## Computed Debye temperature, Young's modulus and volume per atom for crystals of three elements

Using the unnamed code, the Debye temperature, Young's modulus and volume per atom of 10 crystals of three elements were calculated with PBEsol. The results are tabulated below.

```
crystal	elastic Debye temperature (K)	Young's modulus (GPa)	volume per atom (Å³)
AlRu2Si (P4/mmm)	557.6	331.06	12.65
ZnSiP2 (P-4m2)	491.6	135.16	18.67
GaIn3Se4 (Cmmm)	195.8	48.77	23.57
Ba3Sc2O6 (I4/mmm)	386.0	124.53	16.34
MgHg3S4 (P3m1)	182.6	43.75	24.66
KTaO3 (cubic perovskite)	606.3	319.12	12.66
YCdPd (P-62m)	210.8	67.11	20.92
BePbN2 (I-42d)	446.5	204.80	11.77
Rb3Cr2Cl9 (P6_3/mmc)	163.2	16.77	26.31
PbSnS2 (P4/mmm)	252.1	81.96	24.76
```

Crystals with a larger volume per atom mostly have a lower Young's modulus. Not all crystals follow this pattern. For PbSnS2, the volume per atom is 24.76 Å³ and thus larger than the 23.57 Å³ of GaIn3Se4, while the Young's modulus of PbSnS2 (81.96 GPa) is higher than that of GaIn3Se4 (48.77 GPa). Of the listed crystals, Rb3Cr2Cl9 has the largest volume per atom, at 26.31 Å³, and BePbN2 the smallest, at 11.77 Å³.